Computed Poisson's ratio, shear modulus and elastic constant C12 of crystals of space group P4mm

I calculated Poisson's ratio, shear modulus and elastic constant C12 for 9 crystals of space group P4mm with PBEsol, using VASP 6.6.1. The results are collected in the table below.

```
crystal	Poisson's ratio	shear modulus (GPa)	C12 (GPa)
Cs2Mg2SbP	0.2008	15.48	6.6
Na2Mg2SbP	0.2560	19.51	7.1
Rb2Mg2SbP	0.2228	16.38	7.8
K2Mg2SbP	0.2273	18.05	7.9
YScIn2N4	0.2460	109.45	73.8
TiTaAlRu	0.3159	67.18	93.2
Al3NiIrRu	0.2615	120.11	146.6
NbAlRhRu	0.3207	93.32	152.8
TiAlRhRu	0.2887	109.00	176.9
```

The highest shear modulus in the table belongs to Al3NiIrRu (120.11 GPa), the lowest to Cs2Mg2SbP (15.48 GPa). In most cases I see a higher shear modulus go along with a higher elastic constant C12. This does not hold for NbAlRhRu and YScIn2N4. Although NbAlRhRu has the higher elastic constant C12 (152.8 GPa against 73.8 GPa), its shear modulus of 93.32 GPa is lower than that of YScIn2N4, 109.45 GPa. Another exception concerns TiAlRhRu and Al3NiIrRu: TiAlRhRu has the higher elastic constant C12 (176.9 GPa against 146.6 GPa), yet its shear modulus is lower than that of Al3NiIrRu (109.00 GPa against 120.11 GPa). For the 4 crystals that contain phosphorus, the shear modulus averages 17.36 GPa. For all other crystals in the table it averages 99.81 GPa. Down the group, the shear modulus drops from one member to the next: Na2Mg2SbP 19.51 GPa, K2Mg2SbP 18.05 GPa, Rb2Mg2SbP 16.38 GPa, Cs2Mg2SbP 15.48 GPa.